Calculated minimum direct gap, birefringence and refractive index for crystals that contain titanium

We calculate the minimum direct gap, birefringence and refractive index of 20 crystals that contain titanium with PBEsol, using the unnamed plane-wave code, and collect the results below.

```
crystal	minimum direct gap (eV)	birefringence, extraordinary less ordinary index	long-wavelength refractive index
HfTi3O8 (P-42m)	2.554	-0.32	2.67
MgTiO3 (R-3)	3.652	-0.29	2.18
CaTiO3 (R-3)	3.729	-0.24	2.18
Hf3TiO8 (P-4m2)	2.333	-0.22	2.45
NaTi2BiO6 (R3)	2.794	-0.22	2.58
CaTi2PbO6 (P4mm)	2.797	-0.16	2.51
CdTiO3 (R-3)	3.135	-0.16	2.40
BaTiO3 (R-3)	3.626	-0.15	2.23
Zr3TiO8 (I-42m)	3.518	-0.14	2.40
HfTiO4 (I-4m2)	2.526	-0.14	2.33
TiSnO4 (I-4m2)	2.739	-0.07	2.31
La2MgTiO6 (R-3)	3.345	-0.07	2.31
HfTiPb2O6 (I4mm)	2.656	-0.06	2.62
SrTiO3 (R3c)	2.133	-0.03	2.48
K2TiF6 (P-3m1)	5.022	-0.02	1.53
Ba2Ti3PbO9 (P-3m1)	2.093	-0.01	2.70
Sr2ZrTiO6 (Fm-3m)	2.446	0.00	2.31
Ba2TiSnO6 (Fm-3m)	3.073	0.00	2.31
SrCaTi2O6 (I-42m)	2.247	0.01	2.51
TiGeO4 (I-4m2)	2.665	0.02	2.31
```

At 2.70, the refractive index of Ba2Ti3PbO9 is the highest in the set. K2TiF6 has the lowest, 1.53. In general, where the minimum direct gap is larger, the refractive index is lower. CaTi2PbO6 and Sr2ZrTiO6 go the other way. CaTi2PbO6 has the larger minimum direct gap, 2.797 eV against 2.446 eV, and still its refractive index is higher, 2.51 against 2.31. The 3 crystals that contain lead have a mean refractive index of 2.61, the others 2.32.